Bulk modulus, formation energy and mean nearest-neighbour distance for a set of crystals that contain silicon

Below are 14 crystals that contain silicon with their bulk modulus, formation energy and mean nearest-neighbour distance, as calculated using VASP with HSE06.

```
crystal	structure	bulk modulus (GPa)	formation energy (eV/atom)	mean nearest-neighbour distance (Å)
CdSiSb2	I-42d	52.10	0.005	2.6469
TaIrSi	half-Heusler	237.33	-0.935	2.5548
Cd2Si2SbAs3	C2	63.96	-0.141	2.4599
Mg2SiSnAs4	I-4	59.94	-0.406	2.4549
Ga2SiSe	I-42d	61.78	-0.307	2.4290
Nb4Co4SiGe3	P-43m	209.71	-0.481	2.4241
Nb2Co2SiGe	P-4m2	212.36	-0.501	2.4189
Nb4Co4Si3Ge	P-43m	215.86	-0.537	2.4084
Mg2SiPbP4	I-4	66.78	-0.324	2.3668
Cd2SiGeP4	I-4	79.06	-0.210	2.3411
MgSiP2	I-42d	80.44	-0.494	2.3205
ZrSiS4	I4_1/amd	88.40	-1.126	2.1998
Zr2SiGeO8	I-4m2	221.14	-3.024	1.7551
ZrSiO4	I4_1/amd	228.69	-3.342	1.7075
```

Crystals with a higher formation energy mostly have a lower bulk modulus, though not in every case. One exception: Cd2SiGeP4 has the higher formation energy (-0.210 eV/atom against -0.406 eV/atom for Mg2SiSnAs4), yet its bulk modulus (79.06 GPa) is higher than that of Mg2SiSnAs4 (59.94 GPa). Mean bulk modulus: 212.64 GPa for the 3 crystals that contain niobium, 112.69 GPa for all others. Of all entries, TaIrSi has the highest bulk modulus at 237.33 GPa, while CdSiSb2 has the lowest at 52.10 GPa.